Calculated values of the band gaps are reported for 13 crystals that contain lead. FLEUR was used throughout, with PBE as the method. The atomic positions and cell parameters had been optimized with r2SCAN before these calculations were performed. The values of the mean atomic mass follow from the formula of each crystal and are not computed quantities.

| crystal | structure | band gap (eV) | mean atomic mass (u) |
|---|---|---|---|
| CdPb2Te2Se | I4mm | 0.00 | 143.50 |
| SrTl2PbI6 | C2/m | 2.43 | 146.50 |
| CdPbTe2 | P3m1 | 0.85 | 143.70 |
| BaHf2PbO6 | P4/mmm | 3.52 | 79.75 |
| PbZrO3 | Amm2 | 2.70 | 69.28 |
| Pb4TeSe2S | I4/mmm | 0.22 | 143.30 |
| Pb3Te2S | I4/mmm | 0.35 | 151.48 |
| Si5Pb | P3m1 | 0.00 | 57.94 |
| SnPb2Se3 | Immm | 0.00 | 128.34 |
| Nb3Pb | Pm-3n | 0.00 | 121.48 |
| Pb2TeSe | P4/mmm | 0.18 | 155.24 |
| HgRhPb4 | I422 | 0.00 | 188.72 |
| SnPbTeS | P4/mmm | 0.00 | 121.39 |

When the band gap is compared with the mean atomic mass, no clear pattern emerges. For SrTl2PbI6 and CdPbTe2, the mean atomic mass is practically identical, at 146.50 u and 143.70 u, whereas the band gap differs markedly, at 2.43 eV and 0.85 eV.